Using GPAW, the work function, density of states near the Fermi level and surface energy of the 10 films with (001) faces collected in this table were computed with PBEsol.

```
crystal        crystal structure    film  work function (eV)  DOS within 0.2 eV of the Fermi level (states/eV per atom)  surface energy (J/m²)
Ba2BiSb2(001)               Immm  15.0 Å                 1.5                                                       0.50                  0.711
AlAu2(001)                I4/mmm  17.5 Å                 5.0                                                       0.25                  1.446
Hf2NbN3(001)                Cmcm   8.9 Å                 2.5                                                       0.39                  1.566
CoCuTe4(001)              P2_1/c   9.5 Å                 4.6                                                       0.68                  0.543
CuAsS(001)                  Pnma   8.1 Å                 4.9                                                       0.53                  1.085
ReTe2(001)                  Pa-3  13.1 Å                 4.6                                                       0.60                  0.658
SbTe2I(001)                 Pmma   5.7 Å                 5.2                                                       0.35                  0.278
MnReGe2(001)                P2_1   9.6 Å                 4.7                                                       0.65                  2.268
CoO(001)               rock salt   8.3 Å                 4.4                                                       1.46                  0.555
GaAu(001)                   Pnma   9.5 Å                 4.3                                                       0.36                  1.105
```

No clear relation between the density of states near the Fermi level and the work function is apparent in this table. The lowest density of states near the Fermi level is found for AlAu2(001) (0.25 states/eV per atom), the highest density of states near the Fermi level for CoO(001) (1.46 states/eV per atom).